The table below lists electron affinity, ionisation energy and minimum direct gap for 9 films that contain indium, all calculated with PBEsol+D3 in SIESTA. The crystal structures had been relaxed beforehand, using PBE.

```
crystal,crystal structure,film,electron affinity (eV),ionisation energy (eV),minimum direct gap (eV)
InCuO2(11-20),P6_3/mmc,8.4 Å,4.43,4.631,0.21
Al2InSb3(11-20),P3m1,4.5 Å,3.56,4.957,1.43
InAlN2(11-20),R3m,8.3 Å,4.31,5.077,0.79
AlIn2As2P(11-20),P3m1,8.4 Å,3.85,5.154,1.31
AlInAsP(11-20),R3m,6.2 Å,4.70,5.157,0.47
InP(110),zinc blende,8.4 Å,3.89,5.201,1.31
InN(11-20),wurtzite,7.2 Å,4.75,5.348,0.67
AlIn2P3(11-20),P3m1,6.2 Å,4.68,5.378,0.73
Ga2InP3(110),Cmc2_1,3.9 Å,3.48,5.605,2.29
```

At one end of the electron affinity range we find InN(11-20) with 4.75 eV, and at the other end Ga2InP3(110) with 3.48 eV. On the whole, a crystal with a larger electron affinity usually has a smaller minimum direct gap. The tendency does not hold for InN(11-20) and InCuO2(11-20). The electron affinity is 4.75 eV for InN(11-20) and 4.43 eV for InCuO2(11-20), while the minimum direct gap is 0.67 eV and 0.21 eV respectively, so the minimum direct gap of InN(11-20) is larger.